### Crystals of space group C2/c: band gaps

The following table holds calculated values. It gives the band gaps for 6 crystals of space group C2/c. The calculations used PW91 in GPAW. The crystal structures had been relaxed beforehand with a different method, PBE. The mean atomic mass is fixed by the composition. It was not calculated.

| crystal | mean atomic mass (u) | band gap (eV) |
|---|---|---|
| MgSiO3 | 20.1 | 4.63 |
| MgTiO3 | 24.0 | 3.93 |
| Ga2Ge2O7 | 36.1 | 2.49 |
| KFeS2 | 39.8 | 0.57 |
| KNiS2 | 40.5 | 0.00 |
| SiSn | 73.4 | 0.19 |

The table shows a tendency. The mean atomic mass mostly falls as the band gap grows. SiSn and KNiS2 go against this tendency. The band gap of SiSn is larger, at 0.19 eV against 0.00 eV. Yet its mean atomic mass is higher, at 73.4 u against 40.5 u. Consider the 3 crystals that contain oxygen. Their band gap has a mean of 3.68 eV. The other crystals have a mean band gap of 0.25 eV. MgSiO3 has the largest band gap in the table, at 4.63 eV. KNiS2 has the smallest, at 0.00 eV. With PW91, calculated band gaps usually fall below the measured values.